## Table of net spin moment per atom and volume per atom for crystals of three elements

The following table contains the net spin moment per atom and volume per atom of 20 crystals of three elements. These values were obtained by calculation with PBE+U, run in VASP.

```
crystal    structure  net moment per atom (μB)  volume per atom (Å³)
Gd3AuB4         Immm                     2.759                  17.0
Gd5Ge2B8      P4/mbm                     2.385                  14.8
ZrMn9O15          Cm                     1.480                  11.1
Eu2Rh3Pb5     Cmc2_1                     1.421                  24.7
KMn7O12         Im-3                     1.300                  10.5
Eu2V2O5         Ima2                     1.111                  14.2
InCo8O13         R-3                     0.955                  11.0
Mn2In2O7       Fd-3m                     0.545                  10.9
MnCd4O5         C2/m                     0.497                  13.2
Rb3NiF6          P-1                     0.300                  18.9
Zr2Fe4O9        P3c1                     0.133                  11.6
Mn7Co5O16         C2                     0.071                  10.7
Gd2BeGe3        Fmmm                     0.000                  19.8
Na3FeO3       P2_1/c                     0.000                  14.1
Lu2Cr2O7    I4_1/amd                     0.000                  11.1
Y2Fe2O5         Pbam                     0.000                  12.4
K3Ni2F7       I4/mmm                     0.000                  14.7
V4Pb3O13         R3m                     0.000                  13.4
GdTlO2          Pnma                     0.000                  18.3
CoCu6O4     P4_2/nmc                     0.000                  12.1
```

The values did not reveal any clear connection between the net spin moment per atom and the volume per atom. Averaged over the 4 crystals that contain gadolinium, the net spin moment per atom was 1.286 μB, and over the remaining ones 0.488 μB.